### Results for crystals of space group Pm that contain selenium: density and volume per atom

For 11 crystals of space group Pm that contain selenium, the table shows density and volume per atom. These are results of PBE+D3(BJ) calculations run in GPAW. Unlike the other columns, mean atomic mass follows from the formula alone.

```
crystal	density (g/cm³)	volume per atom (Å³)	mean atomic mass (u)
VGaSe2S2	4.868	19.485	57
Zr2TeSeS2	5.181	24.207	76
AlGaTeSe	4.625	27.224	76
NbMo3Te3Se2S3	6.813	20.671	85
ZrHf3Se3S5	6.240	22.705	85
Re4Se3S5	8.752	18.058	95
W2Mo2Se7S	8.143	19.448	95
Nb2Pt2Se7S	7.923	20.276	97
W2Mo2Te3Se4S	8.489	21.034	108
ScSb3Te5Se	6.268	29.863	113
ReW3Te6Se2	9.696	23.709	138
```

Of the crystals listed, ReW3Te6Se2 has the highest density (9.696 g/cm³). The lowest belongs to AlGaTeSe (4.625 g/cm³). On the whole, the density is higher where the mean atomic mass is higher. ScSb3Te5Se and Re4Se3S5 are an exception. The mean atomic mass of ScSb3Te5Se, 113 u, exceeds that of Re4Se3S5, 95 u, yet the density of ScSb3Te5Se is lower: 6.268 g/cm³ against 8.752 g/cm³. Why is ScSb3Te5Se less dense than Re4Se3S5 when its atoms are heavier? They take up more room, at 29.863 Å³ per atom against 18.058 Å³. Density is mean atomic mass over volume per atom, and here the volume wins. The 3 crystals that contain tungsten have a mean density of 8.776 g/cm³. The others average 6.334 g/cm³.